The table below collects the electronic permittivity and volume per atom of 6 crystals of the CsCl type, all of which were calculated with PBE+D3(BJ) in VASP.

```
crystal  electronic relative permittivity  volume per atom (Å³)
CsI                                   3.3                 47.58
CsBr                                  3.0                 39.97
CsCl                                  2.8                 35.32
RbBr                                  2.9                 34.68
KBr                                   2.9                 30.83
CsF                                   2.6                 24.47
```

Within this set, CsI has the largest volume per atom, at 47.58 Å³, whereas CsF has the smallest volume per atom, at 24.47 Å³. As a rough tendency, rather than a strict rule, the volume per atom is larger for those crystals whose electronic permittivity is higher. The comparison between KBr and CsCl does not fit this picture. The electronic permittivity of KBr is 2.9, higher than the 2.8 of CsCl, but the volume per atom of KBr is smaller, at 30.83 Å³ compared with 35.32 Å³.